The table below lists the gap between filled and empty levels and maximum atomic spin moment of 6 point defects in crystals that contain silicon. All values were calculated with r2SCAN+D3(BJ) in VASP.

| crystal | crystal structure | defect | gap between filled and empty levels (eV) | max. spin moment of an atom (μB) |
|---|---|---|---|---|
| SiS2 | P2_1/c | In-doped, cell of 36 atoms | 0.000 | 0.161 |
| GeSiC2 | R3m | Ge vacancy, cell of 27 atoms | 0.000 | 0.227 |
| SiSe2 | Ibam | Cu-doped, cell of 36 atoms | 0.161 | 0.178 |
| YSiTe3 | P-31m | Sb-doped, cell of 30 atoms | 0.287 | 0.274 |
| CrSiTe3 | R-3 | Ge-doped, cell of 30 atoms | 0.556 | 3.323 |
| SiO2 | I4/mcm | Sb-doped, cell of 24 atoms | 0.838 | 0.283 |

It can be seen that maximum atomic spin moment and gap between filled and empty levels mostly rise together: the crystals with a larger maximum atomic spin moment usually have a larger gap between filled and empty levels. Not all crystals follow the trend, as the Ge vacancy in GeSiC2 and Cu-doped SiSe2 show. The maximum atomic spin moment is larger for the Ge vacancy in GeSiC2 (0.227 μB versus 0.178 μB), but the gap between filled and empty levels of the Ge vacancy in GeSiC2, 0.000 eV, is smaller than that of Cu-doped SiSe2, 0.161 eV.